**Films with (11-20) faces: minimum direct gap, electron affinity and ionisation energy**

The minimum direct gap, electron affinity and ionisation energy of 11 films with (11-20) faces were calculated with PBEsol in Quantum ESPRESSO and are gathered in the table that follows. The geometries are taken from an earlier relaxation carried out with PBE.

| crystal | crystal structure | film | minimum direct gap (eV) | electron affinity (eV) | ionisation energy (eV) |
|---|---|---|---|---|---|
| MgO(11-20) | P6_3/mmc | 8.8 Å | 3.0 | 2.332 | 5.337 |
| LaYO3(11-20) | P3m1 | 7.6 Å | 3.1 | 1.363 | 4.244 |
| Li2ZnCdP2(11-20) | R3m | 4.2 Å | 1.4 | 2.841 | 4.247 |
| Pb2SeS(11-20) | R-3m | 4.3 Å | 1.8 | 3.225 | 4.884 |
| Al2CS(11-20) | R3m | 6.9 Å | 1.1 | 3.822 | 4.897 |
| Cs2PdC2(11-20) | P-3m1 | 11.5 Å | 1.5 | 1.101 | 2.263 |
| AlAs(11-20) | wurtzite | 10.1 Å | 1.7 | 3.965 | 5.462 |
| Al2BAs3(11-20) | P3m1 | 7.7 Å | 0.9 | 4.392 | 5.201 |
| B2SbP(11-20) | P3m1 | 3.5 Å | 0.8 | 4.429 | 5.172 |
| ZnHg4S5(11-20) | R3m | 8.3 Å | 0.9 | 4.865 | 5.741 |
| BaPbSeS(11-20) | R3m | 9.0 Å | 2.1 | 2.245 | 4.173 |

No crystal here exceeds LaYO3(11-20) in minimum direct gap, and none falls below B2SbP(11-20), whose value of 0.8 eV compares with 3.1 eV for LaYO3(11-20). There is a broad tendency for the minimum direct gap to move opposite to the electron affinity, so that a larger electron affinity mostly comes with a smaller minimum direct gap. Not every pair follows it, however. For MgO(11-20) the electron affinity is 2.332 eV and for Cs2PdC2(11-20) it is 1.101 eV, so MgO(11-20) has the larger electron affinity, but its minimum direct gap of 3.0 eV is larger than the 1.5 eV found for Cs2PdC2(11-20).